Calculated band gaps of crystals of space group P1 that contain germanium

Given below are band gaps of 15 crystals of space group P1 that contain germanium, as calculated with r2SCAN using VASP. The crystal structures had been relaxed with a different method, PBEsol, before these calculations. No calculation was needed for the mean atomic mass, which follows directly from the formula.

```
crystal         band gap (eV)  mean atomic mass (u)
HfSiGeO6                  5.1                 41.69
Ba4Si3GeO12               4.9                 44.91
GeCO4                     4.8                 24.77
ScInSiGeO7                4.0                 33.86
ZrSiGeSnO8                3.8                 36.55
Mg4Si2GeSnN8              3.3                 28.55
Na8GeSnO6                 2.1                 29.45
HfSi2Ge2SnN8              2.0                 43.62
Si22GeSn                  0.7                 33.72
Si3GeSnC                  0.5                 47.93
Si20Ge2SnPb               0.3                 43.04
HfMn3Fe3Si4Ge2            0.0                 59.11
Al3PdPt3Ge                0.0                105.65
CdGeAsP                   0.0                 72.73
Al3Pd2Pt2Ge               0.0                 94.57
```

Where the mean atomic mass is higher, the band gap is usually smaller. The trend is not followed by Ba4Si3GeO12 and Si22GeSn. The mean atomic mass of Ba4Si3GeO12 is higher (44.91 u, against 33.72 u for Si22GeSn), while the band gap of Ba4Si3GeO12, at 4.9 eV, is larger than the 0.7 eV of Si22GeSn. The tendency is also broken by HfSiGeO6 and Mg4Si2GeSnN8. The mean atomic mass of HfSiGeO6 is higher than that of Mg4Si2GeSnN8 (41.69 u compared with 28.55 u), yet HfSiGeO6 shows a larger band gap (5.1 eV compared with 3.3 eV). A close match in mean atomic mass is found for ScInSiGeO7 and Si22GeSn, at 33.86 u and 33.72 u. In band gap they are clearly apart, at 4.0 eV and 0.7 eV.